Calculated values of change in volume per atom, substitution energy and maximum gap near the Fermi level, gallium-doped crystals

For 18 gallium-doped crystals, the change in volume per atom, substitution energy and maximum gap near the Fermi level were calculated with r2SCAN in VASP. The results are given below.

```
crystal     crystal structure                      defect  change in volume (%)  substitution energy (eV)  max. gap near the Fermi level (eV)
MgZnCdO3               P2_1/m  Ga-doped, cell of 24 atoms                -0.430                      0.41                                 1.4
Si2SnN4                    Pm  Ga-doped, cell of 28 atoms                 1.783                      3.95                                 2.2
RbCdF3       cubic perovskite  Ga-doped, cell of 35 atoms                -1.883                      0.20                                 3.8
Al2O3                    R-3c  Ga-doped, cell of 40 atoms                 0.914                      3.33                                 6.7
MgZnO2                   P3m1  Ga-doped, cell of 36 atoms                 0.837                      0.42                                 2.2
AlIn2Sb3                I-4m2  Ga-doped, cell of 30 atoms                -0.070                      0.10                                 0.5
MgCuO2                 P2_1/m  Ga-doped, cell of 32 atoms                 0.595                     -2.82                                 1.2
CaCN2                    R-3m  Ga-doped, cell of 32 atoms                 2.890                      4.51                                 3.4
MgSnAsP            I2_12_12_1  Ga-doped, cell of 32 atoms                -1.369                      0.41                                 1.4
Cr2CoO4                spinel  Ga-doped, cell of 28 atoms                 0.479                     -0.07                                 0.9
MgGeAs2                 I-42d  Ga-doped, cell of 32 atoms                 0.094                      0.17                                 1.2
GeC               zinc blende  Ga-doped, cell of 32 atoms                 0.287                      0.92                                 1.9
Li2GePbS4               I-42m  Ga-doped, cell of 32 atoms                 0.195                      0.49                                 2.6
SiGe2Sn3N8               Imm2  Ga-doped, cell of 28 atoms                 0.389                      0.53                                 1.3
Cs2ReCl6                Fm-3m  Ga-doped, cell of 36 atoms                -0.515                     -0.36                                 1.6
TiO2                    Fd-3m  Ga-doped, cell of 24 atoms                 0.142                      6.62                                 3.8
SiC               zinc blende  Ga-doped, cell of 32 atoms                 1.259                      2.63                                 1.7
SrTiO3       cubic perovskite  Ga-doped, cell of 35 atoms                 0.062                      6.07                                 2.6
```

Ga-doped Al2O3 shows the largest maximum gap near the Fermi level in the table (6.7 eV). The smallest maximum gap near the Fermi level belongs to Ga-doped AlIn2Sb3 (0.5 eV). In general, a higher substitution energy goes with a larger maximum gap near the Fermi level in this table. Ga-doped SiC is an exception to this: its substitution energy is higher than that of Ga-doped RbCdF3 (2.63 eV against 0.20 eV), yet its maximum gap near the Fermi level is smaller (1.7 eV against 3.8 eV).

Defect energies are given for neutral defects, with atoms exchanged with the pure elements.